Outward shift of the neighbours, defect formation energy, gap between filled and empty levels and maximum shift of a host atom, computed for point defects in crystals that contain oxygen

Listed are 10 point defects in crystals that contain oxygen. For each, outward shift of the neighbours, defect formation energy, gap between filled and empty levels and maximum shift of a host atom were calculated with r2SCAN+D3(BJ)-ATM, using the unnamed plane-wave code.

```
crystal     crystal structure                                             defect  mean outward shift of neighbours (Å)  defect formation energy (eV)  gap between filled and empty levels (eV)  max. shift of a host atom (Å)
CdO                  P4_2/mnm                        O vacancy, cell of 31 atoms                                 -0.23                         2.673                                      1.28                          0.250
Al3GaO6                    Cm          O vacancy (site 5 of 6), cell of 39 atoms                                 -0.05                         7.131                                      3.14                          0.197
Sc2GaInO6                  Cm  Ga-on-Sc antisite (site 2 of 2), cell of 30 atoms                                 -0.04                         4.493                                      3.56                          0.302
Na3ClO                  Pm-3m                       Cl vacancy, cell of 39 atoms                                  0.04                         5.138                                      0.00                          0.035
Ga3InCu4O8               P2/m         Cu vacancy (site 1 of 2), cell of 31 atoms                                  0.05                         1.256                                      0.00                          0.087
La2LuScO6                  Pm          O vacancy (site 4 of 6), cell of 29 atoms                                  0.12                         6.771                                      0.72                          0.133
Zn3TeO6                    R3         Zn vacancy (site 3 of 3), cell of 39 atoms                                  0.14                         6.182                                      0.00                          0.154
Ga4CdO7                  C2/c         Ga vacancy (site 2 of 2), cell of 23 atoms                                  0.16                        10.133                                      1.01                          0.536
Zn2CdO3                P6_3mc         Zn vacancy (site 1 of 2), cell of 47 atoms                                  0.17                         5.992                                      0.04                          0.183
ScGaIn2O6                  R3                       Sc vacancy, cell of 39 atoms                                  0.19                        14.349                                      0.42                          0.352
```

In most cases, the larger the maximum shift of a host atom, the larger the gap between filled and empty levels. The Sc vacancy in ScGaIn2O6 and the O vacancy in Al3GaO6 do not follow this tendency. The maximum shift of a host atom of the Sc vacancy in ScGaIn2O6 is larger (0.352 Å vs. 0.197 Å), yet its gap between filled and empty levels is smaller than that of the O vacancy in Al3GaO6 (0.42 eV vs. 3.14 eV). Crystals that contain gallium (5 entries) have a mean gap between filled and empty levels of 1.63 eV, the others one of 0.41 eV.